Listed here are 7 crystals of space group P4/nmm that contain lead together with their mean nearest-neighbour distances. The values come from PET-OMAD-S calculations run in UPET. Unlike the other columns, the mean atomic mass is taken from the formula, not calculated.

```
crystal    mean atomic mass (u)  mean nearest-neighbour distance (Å)
Pb2SeS                   131.36                                2.951
CaTi2Pb2                 110.04                                2.906
PbBrCl                   107.52                                2.900
PbIF                     117.70                                2.807
PbHCl                     81.22                                2.604
Be2Ge2Pb                  74.10                                2.538
LiBe2GePb                 60.96                                2.535
```

In most cases, a crystal whose mean atomic mass is higher also has a larger mean nearest-neighbour distance. One exception is PbIF. Its mean atomic mass of 117.70 u is higher than the 110.04 u of CaTi2Pb2, but its mean nearest-neighbour distance, 2.807 Å, is smaller than that of CaTi2Pb2, 2.906 Å.